Calculated values (r2SCAN, VASP) of the formation energy, mean nearest-neighbour distance and density are tabulated for 18 crystals of three elements.

| crystal | formation energy (eV/atom) | mean nearest-neighbour distance (Å) | density (g/cm³) |
|---|---|---|---|
| VCdO3 (Cmmm) | -1.79 | 1.89 | 4.34 |
| MgCdSe2 (R3m) | -1.11 | 2.59 | 4.45 |
| NaCuSe (P4/nmm) | -0.73 | 2.68 | 4.92 |
| In3SbP2 (Pmm2) | -0.28 | 2.61 | 5.10 |
| TiMoSi4 (P2/c) | -0.45 | 2.50 | 5.19 |
| Cu3BiS4 (P-43m) | -0.29 | 2.33 | 5.41 |
| In5Sb2As3 (C2) | -0.32 | 2.69 | 5.58 |
| Zn5CdTe6 (Cm) | -0.55 | 2.66 | 5.63 |
| GaB2Sb3 (P3m1) | 0.30 | 2.36 | 5.91 |
| NbV3N5 (Cm) | -1.17 | 1.93 | 5.91 |
| CaMoN2 (P6_3/mmc) | -1.11 | 2.20 | 6.03 |
| SrPdTe (I4_1md) | -1.27 | 2.91 | 6.53 |
| Mo2Si3Ge (Aem2) | -0.35 | 2.59 | 7.00 |
| WMoC2 (P3m1) | 0.39 | 1.97 | 10.07 |
| Ti3Ta2Ru5 (P2/m) | -0.66 | 2.68 | 11.21 |
| HfTaN2 (P3m1) | -1.17 | 2.03 | 11.62 |
| Ta5MoN6 (P-6m2) | -1.18 | 2.22 | 14.01 |
| MnCoPt6 (P4/mmm) | -0.33 | 2.74 | 18.04 |

In this set, the formation energy and the mean nearest-neighbour distance appear unrelated. Split by whether they contain antimony, the crystals give mean formation energies of -0.10 eV/atom (3 crystals) and -0.78 eV/atom (the rest). WMoC2 has the highest formation energy (0.39 eV/atom) and VCdO3 the lowest formation energy (-1.79 eV/atom).